Table of formation energies for crystals that contain niobium

The following 7 crystals that contain niobium are shown with formation energies. The calculations used PBE and were run in Quantum ESPRESSO. The mean atomic mass comes from the chemical formula, not from the calculations.

| crystal | structure | formation energy (eV/atom) | mean atomic mass (u) |
|---|---|---|---|
| NbWMo | Fmm2 | −0.063 | 124.23 |
| TaNbS5 | Cmcm | −0.534 | 62.02 |
| Hf3Ta2Nb2N7 | R3m | −1.278 | 84.37 |
| NbW3O8 | P2/m | −1.988 | 64.37 |
| Nb2SbO7F | Amm2 | −2.189 | 39.87 |
| TiNbO4 | R-3m | −2.562 | 34.13 |
| SrLi2TaNbO7 | P4/mmm | −2.751 | 40.61 |

The formation energy ranges from −2.751 eV/atom for SrLi2TaNbO7 to −0.063 eV/atom for NbWMo. The mean atomic mass and the formation energy tend to go together. A higher mean atomic mass usually comes with a higher formation energy. This does not hold for Hf3Ta2Nb2N7 and TaNbS5. Hf3Ta2Nb2N7 has the higher mean atomic mass of the two, 84.37 u against 62.02 u. Its formation energy of −1.278 eV/atom is lower than the −0.534 eV/atom of TaNbS5. The 4 crystals that contain oxygen have a mean formation energy of −2.373 eV/atom. The rest average −0.625 eV/atom. Not all of these crystals may be possible to make. The calculations do not show this. Some are known only on paper.